Ionisation energy, mean nearest-neighbour distance and minimum direct gap for single layers

For each of 8 single layers, the file records the ionisation energy, mean nearest-neighbour distance and minimum direct gap as calculated with RPBE using VASP.

```
crystal   ionisation energy (eV)  mean nearest-neighbour distance (Å)  minimum direct gap (eV)
WTe2                        4.59                               2.7548                    0.992
MoTe2                       4.79                               2.7504                    1.021
BiSb3Te6                    5.10                               3.0599                    1.015
WS2                         5.60                               2.4303                    1.746
PbBr2                       7.03                               3.1135                    3.276
CdBr2                       7.34                               2.8664                    3.208
CaBr2                       7.52                               2.9736                    5.328
CaCdCl4                     8.01                               2.7357                    4.064
```

Within this table, minimum direct gap and mean nearest-neighbour distance show no clear relationship. At 3.1135 Å, the mean nearest-neighbour distance of PbBr2 is the largest in the table, whereas that of WS2, at 2.4303 Å, is the smallest.